### Crystals of space group P-4m2: computed elastic constant C11, elastic constant C33, minimum direct gap and shear modulus

Below you will find elastic constant C11, elastic constant C33, minimum direct gap and shear modulus of 11 crystals of space group P-4m2. The numbers come from LDA calculations run in SIESTA.

```
crystal     C11 (GPa)  C33 (GPa)  minimum direct gap (eV)  shear modulus (GPa)
YGaN2           229.2     178.30                    1.879                 30.2
MgCdSe2          80.8      63.05                    1.513                 15.1
LiIn3P2Te2       86.5      56.76                    0.760                 16.4
Al2BiAs         104.7      85.40                    0.153                 30.6
B2SbAs          266.9     231.03                    1.028                103.0
AlBAs2          191.6     191.63                    0.728                 63.9
GaAlSb2         104.0      85.14                    0.579                 31.9
AlInAs2         120.1      95.19                    0.707                 34.3
AlBP2           229.5     241.51                    0.626                 77.0
Na2MgZnAs2      103.9      79.26                    0.619                 26.9
MgHgSe2          81.6      55.86                    0.722                 12.5
```

In most cases a higher elastic constant C33 goes along with a higher shear modulus. The trend breaks for YGaN2 and GaAlSb2. With 178.30 GPa against 85.14 GPa, the elastic constant C33 of YGaN2 is higher, while its shear modulus of 30.2 GPa is lower than the 31.9 GPa of GaAlSb2. The highest shear modulus in the table belongs to B2SbAs, at 103.0 GPa, and the lowest to MgHgSe2, at 12.5 GPa.